Calculated volume per atom and density for crystals of space group P-3m1

We calculated the volume per atom and density of 11 crystals of space group P-3m1. The method was LDA. The program was Quantum ESPRESSO. The results are collected in the table below. The mean atomic mass was not computed by the program. It is simply worked out from the formula.

| crystal | volume per atom (Å³) | density (g/cm³) | mean atomic mass (u) |
|---|---|---|---|
| GeSn | 27.717 | 5.7 | 96 |
| TiNbAlC | 13.708 | 5.4 | 45 |
| CaMg2As2 | 22.100 | 3.6 | 48 |
| Al3Pd2 | 15.395 | 6.3 | 59 |
| Ba3Zn2Cd | 31.473 | 5.8 | 109 |
| Al3Pt2 | 15.532 | 10.1 | 94 |
| ZrRe2O8 | 15.873 | 5.6 | 54 |
| ReW2O9 | 13.364 | 7.2 | 58 |
| InCu2Au | 15.186 | 12.0 | 110 |
| Al3Ni2 | 13.110 | 5.0 | 40 |
| IrRu | 13.481 | 18.1 | 147 |

Let us start with the density. IrRu has the highest density in the table, at 18.1 g/cm³. CaMg2As2 has the lowest, at 3.6 g/cm³. The density and the mean atomic mass tend to move together. Where the density is higher, the mean atomic mass is usually higher too. A few crystals may not follow this. Not every crystal follows this trend. Compare ReW2O9 with GeSn. ReW2O9 has the higher density of the two, 7.2 g/cm³ against 5.7 g/cm³. Yet its mean atomic mass is lower, 58 u against 96 u. The volume per atom of GeSn is 27.717 Å³. For ReW2O9, it is 13.364 Å³. This difference makes GeSn the less dense crystal. It does so even though the atoms of GeSn are heavier. Density is simply mean atomic mass divided by volume per atom. In Al3Ni2 5.0 g/cm³, Al3Pd2 6.3 g/cm³, Al3Pt2 10.1 g/cm³, the other elements stay the same. Only one element moves down a group. The density goes up at every step of this series.